# Volume per atom, band gap and formation energy in crystals that contain arsenic

Calculations with PBEsol in CP2K 2026.2 gave the volume per atom, band gap and formation energy of 12 crystals that contain arsenic. The table shows the results. Unlike the other columns, the mean atomic mass is not computed. It is fixed by the formula.

| crystal | structure | mean atomic mass (u) | volume per atom (Å³) | band gap (eV) | formation energy (eV/atom) |
|---|---|---|---|---|---|
| In6SbAs3P2 | P3m1 | 91.4 | 28.86 | 0.00 | -0.140 |
| NbAsO5 | P4/nmm | 35.4 | 13.09 | 2.97 | -1.801 |
| In4SbAs3 | I-42m | 100.7 | 30.43 | 0.00 | -0.149 |
| Cd2As2O7 | C2/m | 44.2 | 14.04 | 1.37 | -1.149 |
| Ga2InAsP2 | I-4m2 | 65.2 | 23.04 | 0.51 | -0.291 |
| Al8In2Sb2As3P5 | Cm | 53.4 | 24.14 | 0.39 | -0.350 |
| AlIn5Sb3As3 | P3m1 | 99.3 | 31.20 | 0.00 | -0.122 |
| Li6SbAs | P4/nmm | 29.8 | 15.85 | 0.82 | -0.662 |
| Al2In2SbAsP2 | Pm | 67.8 | 26.06 | 0.24 | -0.251 |
| Si2Sb3AsO14 | P3 | 36.0 | 14.56 | 1.58 | -1.343 |
| Al2GaInAs3N | Amm2 | 59.7 | 20.85 | 0.00 | -0.191 |
| Hg2As3I | C2/c | 125.5 | 26.96 | 0.53 | -0.134 |

A mean band gap of 1.97 eV holds for the 3 crystals that contain oxygen. The other crystals have a mean band gap of 0.28 eV. The band gap tends to fall as the volume per atom rises. When the volume per atom is larger, the band gap is mostly smaller. An exception is Hg2As3I. Its volume per atom of 26.96 Å³ is larger than the 20.85 Å³ of Al2GaInAs3N. Its band gap of 0.53 eV is larger than the 0.00 eV of Al2GaInAs3N.